This table collects 20 crystals that contain zirconium. Their minimum direct gap and mean nearest-neighbour distance were calculated with the unnamed code at the r2SCAN level.

```json
[
  {"crystal": "ZrSi4C5", "structure": "R3m", "minimum direct gap (eV)": 1.0, "mean nearest-neighbour distance (Å)": 1.91},
  {"crystal": "BaSrZr2O6", "structure": "Pmm2", "minimum direct gap (eV)": 4.1, "mean nearest-neighbour distance (Å)": 2.24},
  {"crystal": "Ba2ZrO4", "structure": "I4/mmm", "minimum direct gap (eV)": 3.8, "mean nearest-neighbour distance (Å)": 2.26},
  {"crystal": "ZrGeTe4", "structure": "Cmc2_1", "minimum direct gap (eV)": 0.7, "mean nearest-neighbour distance (Å)": 2.74},
  {"crystal": "ZrTiO4", "structure": "Pmc2_1", "minimum direct gap (eV)": 3.5, "mean nearest-neighbour distance (Å)": 1.90},
  {"crystal": "ZrZnCu2Se4", "structure": "I-4", "minimum direct gap (eV)": 1.4, "mean nearest-neighbour distance (Å)": 2.45},
  {"crystal": "ZrHfTi2O8", "structure": "Pmmm", "minimum direct gap (eV)": 2.3, "mean nearest-neighbour distance (Å)": 2.00},
  {"crystal": "SrZrO3", "structure": "Imma", "minimum direct gap (eV)": 4.3, "mean nearest-neighbour distance (Å)": 2.18},
  {"crystal": "ZrHfO4", "structure": "I4_1/a", "minimum direct gap (eV)": 4.9, "mean nearest-neighbour distance (Å)": 2.06},
  {"crystal": "ZrTi3O8", "structure": "Cm", "minimum direct gap (eV)": 3.4, "mean nearest-neighbour distance (Å)": 1.87},
  {"crystal": "ZrHfO4", "structure": "Pmmn", "minimum direct gap (eV)": 4.8, "mean nearest-neighbour distance (Å)": 2.07},
  {"crystal": "NaLaZr2O6", "structure": "Cmmm", "minimum direct gap (eV)": 3.6, "mean nearest-neighbour distance (Å)": 2.18},
  {"crystal": "ZrHfSi2O8", "structure": "C222", "minimum direct gap (eV)": 4.1, "mean nearest-neighbour distance (Å)": 1.83},
  {"crystal": "ZrHf3O8", "structure": "Pmm2", "minimum direct gap (eV)": 5.1, "mean nearest-neighbour distance (Å)": 2.06},
  {"crystal": "Ce3ZrO8", "structure": "P4/mmm", "minimum direct gap (eV)": 2.2, "mean nearest-neighbour distance (Å)": 2.30},
  {"crystal": "SrZrAl2O6", "structure": "R32", "minimum direct gap (eV)": 4.1, "mean nearest-neighbour distance (Å)": 1.96},
  {"crystal": "ZrCdO3", "structure": "R3c", "minimum direct gap (eV)": 3.2, "mean nearest-neighbour distance (Å)": 2.09},
  {"crystal": "Zr2TiPb3O9", "structure": "Amm2", "minimum direct gap (eV)": 3.2, "mean nearest-neighbour distance (Å)": 2.06},
  {"crystal": "BaZr2SnO6", "structure": "I-42m", "minimum direct gap (eV)": 3.0, "mean nearest-neighbour distance (Å)": 2.22},
  {"crystal": "Sr2ZrSnO6", "structure": "I4/m", "minimum direct gap (eV)": 4.8, "mean nearest-neighbour distance (Å)": 2.17}
]
```

The minimum direct gap does not follow the mean nearest-neighbour distance in any obvious pattern within this set. Grouping the rows helps here: the crystals that contain oxygen, 17 in all, have a mean minimum direct gap of 3.8 eV, and the others have a mean of 1.0 eV. Similar mean nearest-neighbour distance does not guarantee similar minimum direct gap: ZrSi4C5 has 1.91 Å and 1.0 eV, while ZrTiO4 has 1.90 Å and 3.5 eV. The minimum direct gap spans from 0.7 eV for ZrGeTe4 up to 5.1 eV for ZrHf3O8.